This table holds 7 germanium-doped crystals. Its columns give the maximum gap near the Fermi level and maximum atomic spin moment. All values came from LDA calculations in CP2K 2026.2. The crystal structures had been relaxed with r2SCAN before these calculations.

| crystal | crystal structure | defect | max. gap near the Fermi level (eV) | max. spin moment of an atom (μB) |
|---|---|---|---|---|
| AlN | wurtzite | Ge-doped, cell of 48 atoms | 2.296 | 0.501 |
| ZnAlGaSe4 | I-4 | Ge-doped, cell of 35 atoms | 1.105 | 0.167 |
| P | – | Ge-doped, sheet, cell of 32 atoms | 0.755 | 0.443 |
| Ag3SeNO3 | R3c | Ge-doped, cell of 32 atoms | 0.471 | 0.000 |
| CaO | rock salt | Ge-doped, cell of 54 atoms | 1.435 | 1.329 |
| BN | – | Ge-doped, sheet, cell of 32 atoms | 2.785 | 0.649 |
| MgCN2 | R-3m | Ge-doped, cell of 64 atoms | 2.037 | 0.583 |

Ge-doped BN had the largest maximum gap near the Fermi level in the table, 2.785 eV. Ge-doped Ag3SeNO3 had the smallest, 0.471 eV. We saw a tendency in the table. Where the maximum atomic spin moment was larger, the maximum gap near the Fermi level was mostly larger too. The tendency failed for Ge-doped CaO and Ge-doped AlN. Ge-doped CaO had a larger maximum atomic spin moment (1.329 μB against 0.501 μB). But its maximum gap near the Fermi level of 1.435 eV was smaller than the 2.296 eV of Ge-doped AlN.